Calculations with r2SCAN in VASP give the density, mean nearest-neighbour distance and band gap of the 12 crystals that contain oxygen listed below.

| crystal | structure | density (g/cm³) | mean nearest-neighbour distance (Å) | band gap (eV) |
|---|---|---|---|---|
| HfTa2NbO8 | Imm2 | 8.80 | 2.0136 | 0.00 |
| MoPb3O8 | Immm | 8.26 | 2.0337 | 0.00 |
| Ba3HfPb2O9 | P4/mmm | 8.30 | 2.2823 | 0.00 |
| Ti4C3O | R-3m | 4.98 | 2.1156 | 0.00 |
| TaFeO4 | Cmmm | 7.46 | 1.9862 | 0.81 |
| AgTcO4 | I4_1/a | 5.55 | 1.8502 | 1.70 |
| YIn3O6 | Pm | 7.00 | 2.1747 | 2.02 |
| KNaO | half-Heusler | 2.39 | 2.6024 | 2.27 |
| RbO3F | R3m | 2.68 | 1.8775 | 2.68 |
| ScZnGaO4 | R3m | 5.10 | 1.9687 | 2.88 |
| NaLaHfTiO6 | F-43m | 6.41 | 2.1224 | 2.91 |
| ScInO3 | Pna2_1 | 5.80 | 2.0940 | 3.28 |

KNaO has the largest mean nearest-neighbour distance in the table, 2.6024 Å, and AgTcO4 has the smallest, at 1.8502 Å. Sorting by density leaves the mean nearest-neighbour distance without a recognisable pattern.